Given below: distance to the site's neighbours and change in volume per atom of 11 point defects in crystals that contain titanium. All values were calculated with rigid-ion Morse, using LAMMPS.

```json
[
  {"crystal": "TiZn2O4", "crystal structure": "P4_322", "defect": "Zr-doped, cell of 28 atoms", "mean distance to neighbours (Å)": 2.068, "change in volume (%)": 2.52},
  {"crystal": "Sr3Ti2O7", "crystal structure": "I4/mmm", "defect": "Ca-doped, cell of 24 atoms", "mean distance to neighbours (Å)": 2.739, "change in volume (%)": -1.23},
  {"crystal": "Sr2ZrTiO6", "crystal structure": "I4/m", "defect": "Ca-doped, cell of 40 atoms", "mean distance to neighbours (Å)": 2.827, "change in volume (%)": -0.81},
  {"crystal": "Sr2TiO4", "crystal structure": "I4/mmm", "defect": "Zr-doped, cell of 35 atoms", "mean distance to neighbours (Å)": 2.067, "change in volume (%)": 2.77},
  {"crystal": "TiZnO3", "crystal structure": "R-3", "defect": "Sn-doped, cell of 40 atoms", "mean distance to neighbours (Å)": 2.025, "change in volume (%)": 1.11},
  {"crystal": "TiCoO3", "crystal structure": "R-3", "defect": "Sn-doped, cell of 40 atoms", "mean distance to neighbours (Å)": 2.026, "change in volume (%)": 1.10},
  {"crystal": "BaSr2Ti3O9", "crystal structure": "P-3m1", "defect": "Zr-doped, cell of 30 atoms", "mean distance to neighbours (Å)": 2.077, "change in volume (%)": 2.84},
  {"crystal": "BaTiO3", "crystal structure": "cubic perovskite", "defect": "Zr-doped, cell of 40 atoms", "mean distance to neighbours (Å)": 2.099, "change in volume (%)": 1.83},
  {"crystal": "TiO2", "crystal structure": "P4_2/mnm", "defect": "Ge-doped, cell of 24 atoms", "mean distance to neighbours (Å)": 1.918, "change in volume (%)": -1.32},
  {"crystal": "SrTiO3", "crystal structure": "cubic perovskite", "defect": "Zr-doped, cell of 35 atoms", "mean distance to neighbours (Å)": 2.069, "change in volume (%)": 2.65},
  {"crystal": "Ba2ZrTiO6", "crystal structure": "Fm-3m", "defect": "Sr-doped, cell of 40 atoms", "mean distance to neighbours (Å)": 2.868, "change in volume (%)": -0.52}
]
```

The change in volume per atom does not follow the distance to the site's neighbours in any clear way.